**Calculated minimum direct gaps for crystals of four elements**

Calculated minimum direct gaps are given for 12 crystals of four elements. The calculations were done with LDA in ABINIT. For the structures, an earlier relaxation with PBEsol was used. The column of mean atomic mass comes from the formula, not from the calculations.

```
crystal            mean atomic mass (u)  minimum direct gap (eV)
Mg2GeH2O5 (Imm2)                  20.33                    3.768
NaInSi2O6 (C2/c)                  29.00                    3.727
BaSrHf2O6 (Fm-3m)                 67.79                    3.598
Sr2TiSnO6 (I4/m)                  43.78                    3.036
Ba2ZrTiO6 (Amm2)                  50.97                    3.015
Ba2TiSnO6 (Amm2)                  53.72                    2.559
Cs3TaNb2O9 (P4mm)                 60.63                    2.543
Sr2ZrTiO6 (P4mm)                  41.03                    2.278
BaTi2PbO6 (Pmm2)                  53.63                    2.142
BaTi2SnO6 (Pmm2)                  44.78                    1.527
SrCaSn2O6 (Fm-3m)                 46.11                    1.394
Sc2ZnSnO6 (P-6m2)                 37.00                    0.598
```

The minimum direct gap ranges from 0.598 eV for Sc2ZnSnO6 to 3.768 eV for Mg2GeH2O5. The mean atomic mass and the minimum direct gap are not related in any clear way here. Averaged over the 5 crystals that contain tin, the minimum direct gap is 1.823 eV. Averaged over the others, it is 3.010 eV.